Computed elastic constant C13, elastic constant C44, minimum direct gap and elastic constant C33 of selected crystals of two elements

We report calculated elastic constant C13, elastic constant C44, minimum direct gap and elastic constant C33 for 11 crystals of two elements. Calculations used PBEsol in the unnamed plane-wave code.

```
crystal  structure  C13 (GPa)  C44 (GPa)  minimum direct gap (eV)  C33 (GPa)
SiO2        P3_221          8         53                      6.0       92.9
WS3         P4/ncc         12          4                      1.0       12.8
BaI2         P-62m         19         14                      2.8       32.5
SiGe4         R-3m         30         47                      0.3      158.9
CdS       wurtzite         45         15                      1.1       94.8
La2Se3       P-3m1         47         35                      1.7       45.7
Y2O3         P-4m2         58         27                      1.6      213.9
HfO2      P4_2/nmc         73         24                      4.7      321.8
La2O3        P-3m1         86         64                      3.9      133.2
SiC4          R-3m         90        246                      2.7      830.2
NbO2        I4_1/a        182         85                      0.5      394.9
```

SiO2 has the largest minimum direct gap in the table (6.0 eV), and SiGe4 has the smallest minimum direct gap (0.3 eV). No clear relation between minimum direct gap and elastic constant C44 is apparent in this set. Crystals that contain oxygen (5 in total) show a mean minimum direct gap of 3.3 eV, compared with 1.6 eV for the others.